Point defects in crystals that contain silicon: change in volume per atom, distance to the site's neighbours and maximum gap near the Fermi level

In this experiment 9 point defects in crystals that contain silicon were calculated with r2SCAN in VASP, and their change in volume per atom, distance to the site's neighbours and maximum gap near the Fermi level are set out below.

| crystal | crystal structure | defect | change in volume (%) | mean distance to neighbours (Å) | max. gap near the Fermi level (eV) |
|---|---|---|---|---|---|
| LaScSi2O7 | C2 | 7.14% N | 1.423 | 1.70 | 2.532 |
| SiGeSn2O8 | Cmmm | Al-doped, cell of 24 atoms | −3.326 | 1.93 | 2.842 |
| SiC | P6_3mc | Ga-doped, cell of 32 atoms | 1.229 | 2.00 | 2.311 |
| SiGe5N8 | Pm | 20% Ce | 6.836 | 2.23 | 1.651 |
| Si7SnC8 | F-43m | 3.12% As | 2.164 | 2.25 | 1.446 |
| Si | diamond | Ge-doped, cell of 54 atoms | 0.202 | 2.39 | 0.777 |
| Mg3In2SiO8 | Cm | Br-doped, cell of 28 atoms | 12.114 | 2.42 | 1.957 |
| SiGe4 | C2/m | 16.7% As | 1.277 | 2.50 | 0.484 |
| Si3Sn | P3m1 | Sb-doped, cell of 36 atoms | −0.193 | 2.58 | 0.266 |

Sorting the table by distance to the site's neighbours shows the maximum gap near the Fermi level decreasing for the most part. Br-doped Mg3In2SiO8 and Si7SnC8 with 3.12% As do not fit the pattern. With 2.42 Å, Br-doped Mg3In2SiO8 has a larger distance to the site's neighbours than Si7SnC8 with 3.12% As with 2.25 Å, yet the maximum gap near the Fermi level of Br-doped Mg3In2SiO8 (1.957 eV) is larger than that of Si7SnC8 with 3.12% As (1.446 eV). With nearly equal distance to the site's neighbours, 2.39 Å for Ge-doped Si and 2.42 Å for Br-doped Mg3In2SiO8, the two crystals differ clearly in maximum gap near the Fermi level: 0.777 eV against 1.957 eV. Sb-doped Si3Sn shows the largest distance to the site's neighbours in the table (2.58 Å), LaScSi2O7 with 7.14% N the smallest (1.70 Å). Averaged over the 3 crystals that contain oxygen, the distance to the site's neighbours is 2.02 Å, against 2.33 Å for the others.